The table lists the calculated density and volume per atom of 16 crystals of four elements. All values were obtained with r2SCAN in the unnamed plane-wave code.

```
crystal,structure,density (g/cm³),volume per atom (Å³)
SrBiIO2,Cmcm,6.487,23.319
AlGaInP3,P1,3.818,22.067
AlInBAs3,Cm,4.959,21.061
Si14Ge4SnC,P1,3.393,19.929
Li8Ag4BiSb3,P-43m,5.969,18.452
Ni4Sn2BiSb,I4/mmm,9.120,18.275
NaLiI6O16,P-4,4.665,15.532
Ba2TiPbO6,Fm-3m,7.352,14.133
NbMoSiC,P3m1,7.203,13.196
TaFePb2O6,I4/m,9.719,12.766
Sr2TiNbO6,I4/m,5.468,12.512
CaMn2Si4O12,C2,3.552,11.177
Si4GeC3O16,C2,2.963,11.137
Li2VBiO6,P4/m,5.527,11.111
Ta3Mo3C4N2,P2,11.735,10.692
HfNbV2N4,P3m1,9.056,9.840
```

In this set, the volume per atom does not follow the density in any clear way. Dividing the mean atomic mass (u) by the volume per atom (Å³) and multiplying by 1.6605 gives the density in g/cm³. For Ni4Sn2BiSb and HfNbV2N4, the density nearly coincides (9.120 g/cm³, 9.056 g/cm³), while the volume per atom separates them (18.275 Å³, 9.840 Å³).